**Outward shift of the neighbours and maximum gap near the Fermi level of point defects in crystals that contain scandium**

The outward shift of the neighbours and maximum gap near the Fermi level given here for 14 point defects in crystals that contain scandium were calculated, with r2SCAN as the method and VASP 6.6.1 as the code.

```
crystal	crystal structure	defect	mean outward shift of neighbours (Å)	max. gap near the Fermi level (eV)
Sc7AlN8	P2/m	N vacancy (site 1 of 4), cell of 31 atoms	0.063	0.351
YSc2AlN4	P2/m	N vacancy (next to 1 Al, 3 Sc and 2 Y), cell of 31 atoms	0.068	0.575
Sc2Al2InN5	R-3m	Al-on-In antisite, cell of 40 atoms	-0.127	1.752
Y2Sc2InN5	R3m	Sc-on-Y antisite (site 1 of 2), cell of 30 atoms	-0.067	0.992
ScInO3	R3m	Sc vacancy, cell of 34 atoms	0.069	1.630
Sc2AlInO6	R3	O vacancy (site 2 of 2), cell of 39 atoms	0.000	2.190
Sc4AlN5	I4/m	N vacancy (next to 1 Al and 5 Sc), cell of 29 atoms	0.073	0.373
LuScNi2Sb2	R3m	Sc-on-Lu antisite, cell of 24 atoms	-0.040	0.312
YScIn2N4	Pmm2	N vacancy (site 1 of 4), cell of 31 atoms	-0.006	0.903
ScInN2	C2/m	Sc vacancy (site 1 of 2), cell of 23 atoms	0.148	1.103
YSc2N3	C2/m	N vacancy (site 3 of 4), cell of 23 atoms	0.056	0.585
Y2Sc2AlN5	Cm	Al-on-Y antisite (site 1 of 2), cell of 30 atoms	-0.101	1.031
Sc2GeTe4	I-4m2	Sc vacancy (site 1 of 2), cell of 34 atoms	0.062	0.732
Sc3GaN4	P4/mmm	N vacancy (next to 4 Ga and 2 Sc), cell of 31 atoms	0.038	0.385
```

Sorting by the outward shift of the neighbours does not put the maximum gap near the Fermi level in any recognisable order here. The N vacancy in YSc2AlN4 and the Sc vacancy in ScInO3 have nearly the same outward shift of the neighbours (0.068 Å and 0.069 Å), but clearly different maximum gap near the Fermi level: 0.575 eV against 1.630 eV. At the top of the range in outward shift of the neighbours sits the Sc vacancy in ScInN2 with 0.148 Å, and at the bottom the Al-on-In antisite in Sc2Al2InN5 with -0.127 Å.